### Elemental crystals: density and volume per atom

The table holds calculated density and volume per atom for 9 elemental crystals. The method was BLYP, and the program was the unnamed code.

```json
[
  {"crystal": "Os", "structure": "diamond", "density (g/cm³)": 14.15, "volume per atom (Å³)": 22.3},
  {"crystal": "As", "structure": "Pm-3m", "density (g/cm³)": 5.59, "volume per atom (Å³)": 22.3},
  {"crystal": "Au", "structure": "bcc", "density (g/cm³)": 16.73, "volume per atom (Å³)": 19.6},
  {"crystal": "Cr", "structure": "diamond", "density (g/cm³)": 4.98, "volume per atom (Å³)": 17.3},
  {"crystal": "Co", "structure": "diamond", "density (g/cm³)": 5.71, "volume per atom (Å³)": 17.1},
  {"crystal": "Ru", "structure": "Pm-3m", "density (g/cm³)": 10.07, "volume per atom (Å³)": 16.7},
  {"crystal": "Os", "structure": "P6_3/mmc", "density (g/cm³)": 21.10, "volume per atom (Å³)": 15.0},
  {"crystal": "Co", "structure": "Pm-3n", "density (g/cm³)": 8.81, "volume per atom (Å³)": 11.1},
  {"crystal": "Co", "structure": "P6_3/mmc", "density (g/cm³)": 9.05, "volume per atom (Å³)": 10.8}
]
```

The density ranges from 4.98 g/cm³ for Cr to 21.10 g/cm³ for Os (P6_3/mmc). Is the density related to the volume per atom here? The table shows no clear link. Density in g/cm³ is 1.6605 times the mean atomic mass in u, divided by the volume per atom in Å³.